**A comparison of electron affinity, ionisation energy and surface energy in films that contain yttrium**

Using Quantum ESPRESSO with PBEsol, the electron affinity, ionisation energy and surface energy were calculated for 7 films that contain yttrium, and the results are collected in the table below.

```
crystal          crystal structure   film  electron affinity (eV)  ionisation energy (eV)  surface energy (J/m²)
KYF4(11-20)                   R-3m  5.9 Å                   1.538                     7.9                   0.44
Y2TeO6(10-11)                  R-3  4.9 Å                   2.951                     5.8                   0.76
YScO3(100)                    C2/m  5.8 Å                   1.954                     5.7                   0.81
YAuO2(10-10)              P6_3/mmc  9.2 Å                   2.814                     5.4                   0.76
YAl2InN4(11-20)                R3m  6.3 Å                   3.762                     4.3                   1.71
YZnPO(11-20)                  R-3m  7.7 Å                   2.831                     4.2                   1.06
NaYBi(100)                  I4/mmm  4.8 Å                   2.745                     2.9                   0.57
```

- The surface energy ranges from 0.44 J/m² for KYF4(11-20) up to 1.71 J/m² for YAl2InN4(11-20).
- As a rough trend, the surface energy is higher for crystals whose electron affinity is larger.
- Y2TeO6(10-11) and YScO3(100) go against this tendency. Y2TeO6(10-11) has the larger electron affinity of the two (2.951 eV against 1.954 eV), but its surface energy (0.76 J/m²) is lower than that of YScO3(100) (0.81 J/m²).